## On the elastic constant C33, Young's modulus and formation energy of crystals of space group I4/mmm

The table below collects the elastic constant C33, Young's modulus and formation energy of 9 crystals of space group I4/mmm, all of them calculated with LDA in VASP.

```
crystal  C33 (GPa)  Young's modulus (GPa)  formation energy (eV/atom)
WSi2        587.40                    480                      -0.434
NbMo2       441.27                    281                      -0.099
Al3W2       304.87                    183                       0.072
Fe2Ni       360.18                    170                       0.017
Mg5SeS4     158.33                    136                      -1.532
Sc2SeO2     195.24                    111                      -3.197
Bi2SeO2     133.93                    102                      -1.218
KLi2BN2     109.19                     83                      -0.954
KAg2BN2     149.77                     25                      -0.047
```

The Young's moduli range from 25 GPa for KAg2BN2 up to 480 GPa for WSi2. Comparing the elastic constant C33 with the Young's modulus, one finds that the two mostly rise together, a higher elastic constant C33 going with a higher Young's modulus in most of the table. Compare Fe2Ni and Al3W2. Although the elastic constant C33 of Fe2Ni is higher (360.18 GPa against 304.87 GPa), its Young's modulus (170 GPa) is lower than the 183 GPa of Al3W2.